The table lists density and bulk modulus for 13 crystals that contain magnesium. All values were calculated with PET-OMat-S in UPET 0.3.1.

```
crystal,structure,density (g/cm³),bulk modulus (GPa)
Mg4CoNiIr10B4,P4/m,14.0,221
MgMn6InC2,Fm-3m,6.8,114
MgZn2HgTe4,Cm,5.5,37
MgZnCd2Te4,Amm2,5.0,36
Li2MgGe2Pb,R3m,4.8,37
MgZn3CdSe5,R3m,4.7,50
MgZn3Se4,P3m1,4.6,52
Mg2VO3,Immm,4.0,152
Na2MgMn3O8,R-3m,3.8,111
Mg2SiGeN4,P2_1,3.7,156
MgAl2O4,spinel,3.5,180
Mg4TeSe3,P-43m,3.3,42
K2MgCrF6,I4/mmm,3.1,58
```

There is no clear pattern between the density and the bulk modulus in this data. Mean bulk modulus: 44 GPa for the 4 crystals that contain zinc, 119 GPa for all others. The highest bulk modulus belongs to Mg4CoNiIr10B4, at 221 GPa. The lowest belongs to MgZnCd2Te4, at 36 GPa.

Not all of these crystals are known to be makeable. The calculations do not settle this. Some exist only on paper.